This table contains 10 crystals that contain barium together with their formation energy and band gap, each calculated with PBEsol as implemented in VASP 6.6.1.

| crystal | formation energy (eV/atom) | band gap (eV) |
|---|---|---|
| BaCa2PbBiSbS (I4mm) | -1.0248 | 0.323 |
| Ba3SrNi4O8 (Imm2) | -1.9123 | 0.271 |
| BaN2 (C2/c) | -0.7070 | 0.000 |
| BaPb3 (R-3m) | -0.4250 | 0.000 |
| BaPO3 (P2_1/c) | -2.7553 | 5.186 |
| Ba3SrZr2Pb2O12 (I4mm) | -2.5727 | 0.684 |
| BaNbSb2 (I4/mmm) | -0.5669 | 0.000 |
| Ba2AlGaSi2H2 (Cm) | -0.4903 | 0.496 |
| PaBa2YO6 (Fm-3m) | -3.4380 | 3.647 |
| BaPd2TeC (P4mm) | -0.0933 | 0.000 |

Crystals with a higher formation energy tend to have a smaller band gap, although not without exception. One deviation concerns Ba2AlGaSi2H2 and Ba3SrNi4O8: with -0.4903 eV/atom against -1.9123 eV/atom, Ba2AlGaSi2H2 has the higher formation energy, yet its band gap, 0.496 eV, is larger than the 0.271 eV of Ba3SrNi4O8. For the 4 crystals that contain oxygen, the mean formation energy is -2.6696 eV/atom. For the remaining crystals it is -0.5512 eV/atom. Of the crystals in the table, BaPd2TeC has the highest formation energy (-0.0933 eV/atom) and PaBa2YO6 the lowest formation energy (-3.4380 eV/atom). The band gaps obtained with PBEsol tend to fall below the measured ones.